## Calculated ionisation energy, electron affinity and minimum direct gap of films with (110) faces

Below are the ionisation energy, electron affinity and minimum direct gap of 12 films with (110) faces. All values come from calculations with r2SCAN+D3(BJ) in VASP. The geometry of each crystal was taken from a previous relaxation with PBEsol.

```
crystal       crystal structure                     film  ionisation energy (eV)  electron affinity (eV)  minimum direct gap (eV)
CdCN2(110)                I-42d                   10.3 Å                    6.14                     3.6                      3.0
SiO2(110)                C222_1                   13.1 Å                    7.24                     4.6                      2.6
AlP(110)            zinc blende                    7.7 Å                    6.06                     4.3                      2.1
CuI(110)            zinc blende                   10.6 Å                    4.80                     2.8                      2.0
SnS2(110)                 I-42d                   12.2 Å                    6.76                     4.9                      1.9
BP(110)             zinc blende                    9.6 Å                    5.78                     5.0                      1.8
BAs(110)                      –  12 Å, As at the surface                    5.29                     4.9                      1.5
MgS(110)              rock salt                    5.5 Å                    4.86                     3.6                      1.3
GaCuSe2(110)              I-42d                    5.9 Å                    5.49                     4.7                      1.1
InAs(110)           zinc blende                   12.9 Å                    5.10                     4.2                      0.9
InN(110)            zinc blende                    5.3 Å                    5.32                     4.5                      0.9
In2BiP(110)                   –   8 Å, Bi at the surface                    3.72                     3.4                      0.4
```

Of the crystals in the table, CdCN2(110) has the largest minimum direct gap (3.0 eV) and In2BiP(110) has the smallest minimum direct gap (0.4 eV). There is a general trend in the table. When the ionisation energy is higher, the minimum direct gap is in most cases larger as well. An exception can be seen in GaCuSe2(110) and CuI(110). With an ionisation energy of 5.49 eV against 4.80 eV, GaCuSe2(110) has the higher ionisation energy, and still its minimum direct gap is smaller: 1.1 eV against 2.0 eV for CuI(110). The 3 crystals that contain indium have a mean minimum direct gap of 0.7 eV. For the others, the mean is 1.9 eV.